## Results for crystals of two elements: degree of spin polarisation near the Fermi level, density of states near the Fermi level and net spin moment per atom

We computed degree of spin polarisation near the Fermi level, density of states near the Fermi level and net spin moment per atom with optB88-vdW in VASP for 9 crystals of two elements, and the table gives the results. The crystal structures had been relaxed beforehand, using PBEsol.

| crystal | degree of spin polarisation (%) | DOS within 0.2 eV of the Fermi level (states/eV per atom) | net moment per atom (μB) |
|---|---|---|---|
| MnSi (zinc blende) | 17.3 | 0.63 | 1.166 |
| FeIr7 (Fm-3m) | 23.1 | 1.12 | 0.397 |
| TiAg3 (P6_3/mmc) | 26.1 | 1.03 | 0.269 |
| La2Co3 (Cmce) | 27.3 | 0.88 | 0.317 |
| MnFe3 (P4/mmm) | 42.0 | 1.03 | 1.773 |
| CoAg (P3m1) | 51.2 | 0.62 | 0.811 |
| FeCo (P2_1/m) | 64.2 | 0.97 | 2.108 |
| CoCu (WC type) | 66.4 | 1.03 | 0.751 |
| Co3Au (Cu3Au type) | 73.6 | 1.04 | 1.229 |

There is no obvious pattern linking the degree of spin polarisation near the Fermi level to the density of states near the Fermi level in these results. Taking the 3 crystals that contain iron on their own gives a mean density of states near the Fermi level of 1.04 states/eV per atom, against 0.87 states/eV per atom for the others. Looking at the density of states near the Fermi level, FeIr7 sits at the top with 1.12 states/eV per atom, while CoAg is at the bottom with 0.62 states/eV per atom.